# Computed surface energy, work function, density of states near the Fermi level and mean nearest-neighbour distance for a set of films that contain iridium

This table collects the surface energy, work function, density of states near the Fermi level and mean nearest-neighbour distance of 11 films that contain iridium. The values come from PBE calculations carried out in VASP.

```
crystal,crystal structure,film,surface energy (J/m²),work function (eV),DOS within 0.2 eV of the Fermi level (states/eV per atom),mean nearest-neighbour distance (Å)
IrO2(001),rutile,4.8 Å,2.5,4.892,1.08,1.92
PtIrO4(100),P-42_1m,6.9 Å,1.4,6.639,0.84,1.97
RhIrO4(010),Cmmm,12.9 Å,1.1,6.255,0.68,1.97
Al6Co2CuIr3(10-10),P-3m1,3.6 Å,2.1,4.380,0.57,2.43
Pd2Ir2SiGe(11-20),P3m1,6.2 Å,1.5,4.774,0.52,2.43
Co3Ir(110),Cmc2_1,4.4 Å,2.6,4.835,1.29,2.44
CoIr(11-20),R-3m,8.0 Å,2.6,4.566,1.48,2.51
LaNiIrAs2(100),P4/nmm,6.5 Å,1.0,3.936,0.73,2.54
LaIr2As2(100),P4/nmm,8.7 Å,0.9,3.960,0.53,2.59
PdIr4(100),C2/m,4.0 Å,2.6,5.221,1.86,2.62
Ir2Ru(0001),CdI2 type,13.4 Å,2.0,5.277,1.09,2.67
```

Dividing the table by whether the crystals contain cobalt gives 3 crystals with a mean surface energy of 2.4 J/m² and a remainder with a mean of 1.6 J/m². Crystals with a higher surface energy tend to have a higher density of states near the Fermi level as well.

Compare Al6Co2CuIr3(10-10) and PtIrO4(100). The surface energy is higher for Al6Co2CuIr3(10-10) (2.1 J/m²) than for PtIrO4(100) (1.4 J/m²), while the density of states near the Fermi level is lower for Al6Co2CuIr3(10-10) (0.57 states/eV per atom) than for PtIrO4(100) (0.84 states/eV per atom). The same holds for Pd2Ir2SiGe(11-20) relative to LaNiIrAs2(100). At 1.5 J/m², its surface energy is higher than the 1.0 J/m² of LaNiIrAs2(100), yet its density of states near the Fermi level, 0.52 states/eV per atom, is lower than the 0.73 states/eV per atom of LaNiIrAs2(100).